For 17 crystals of three elements, the maximum zone-centre phonon frequency without LO shift, volume per atom and minimum optical phonon frequency given here come from r2SCAN calculations run in the unnamed plane-wave code.

| crystal | structure | max. phonon at Γ, no LO shift (cm⁻¹) | volume per atom (Å³) | min. optical phonon at Γ (cm⁻¹) |
|---|---|---|---|---|
| SiPb2O4 | I4/mmm | 691 | 13.0 | -89.5 |
| Zr2MoC | P6_3/mmc | 516 | 16.4 | -73.0 |
| MgSb2O6 | C2/m | 811 | 12.3 | -64.8 |
| Sn3TeSe2 | C2/c | 131 | 28.9 | -59.2 |
| V2Zn5Pt | C222 | 252 | 14.2 | 24.1 |
| GaIn6As7 | R3m | 253 | 27.7 | 26.2 |
| CdSnSe2 | P4/mmm | 122 | 25.0 | 37.8 |
| Ag2SiO3 | Pmmn | 1098 | 12.8 | 40.1 |
| InNiSn | I4/mmm | 188 | 19.4 | 65.2 |
| Pd3RuSi8 | Pm-3m | 384 | 15.5 | 100.8 |
| Al3As2P | Imm2 | 422 | 22.1 | 104.1 |
| TiMoGe2 | P4mm | 351 | 15.5 | 126.0 |
| ScNbO4 | P2/c | 821 | 11.6 | 140.1 |
| ZrTi4N5 | I4/m | 624 | 10.1 | 165.5 |
| NbWSi4 | Cmmm | 402 | 14.0 | 171.8 |
| PtWSi | half-Heusler | 251 | 17.1 | 174.4 |
| HfTi2C3 | I4/mmm | 686 | 11.0 | 180.5 |

Where the maximum zone-centre phonon frequency without LO shift is higher, the volume per atom is mostly smaller. The tendency does not hold for Al3As2P and V2Zn5Pt. With a higher maximum zone-centre phonon frequency without LO shift (422 cm⁻¹ against 252 cm⁻¹), Al3As2P still has a larger volume per atom (22.1 Å³ against 14.2 Å³).

Imaginary phonon frequencies appear in this table with a negative sign. A structure with such frequencies is not stable in this form.